## Crystals that contain boron: net spin moment per atom and degree of spin polarisation near the Fermi level

For each of 14 crystals that contain boron, net spin moment per atom and degree of spin polarisation near the Fermi level are given. These were obtained with r2SCAN, run in VASP. The geometries used here come from an earlier relaxation with PBE.

| crystal | net moment per atom (μB) | degree of spin polarisation (%) |
|---|---|---|
| GdB2C2 (P4/mbm) | 1.42 | 3.2 |
| MnB (Pnma) | 1.04 | 20.6 |
| Fe2BSb (P2_1) | 1.03 | 43.5 |
| MnFe3B4 (Pm) | 1.00 | 19.2 |
| CdFe4PbB4 (Cmmm) | 0.68 | 43.0 |
| GaFe2B2 (Cmmm) | 0.61 | 12.8 |
| ZnFe2B2 (Cmmm) | 0.58 | 19.8 |
| RuBC (P-6m2) | 0.48 | 28.9 |
| FeCoB2 (I-4m2) | 0.46 | 34.7 |
| FePtB2 (Amm2) | 0.41 | 25.7 |
| Fe2MoB4 (Immm) | 0.31 | 40.8 |
| FeCoB2 (Pmc2_1) | 0.30 | 38.7 |
| FeCoB2 (Amm2) | 0.27 | 29.6 |
| CoNi3B2 (Fmm2) | 0.26 | 16.4 |

No consistent trend links the net spin moment per atom to the degree of spin polarisation near the Fermi level across these crystals. The highest degree of spin polarisation near the Fermi level is found for Fe2BSb (43.5 %), the lowest for GdB2C2 (3.2 %).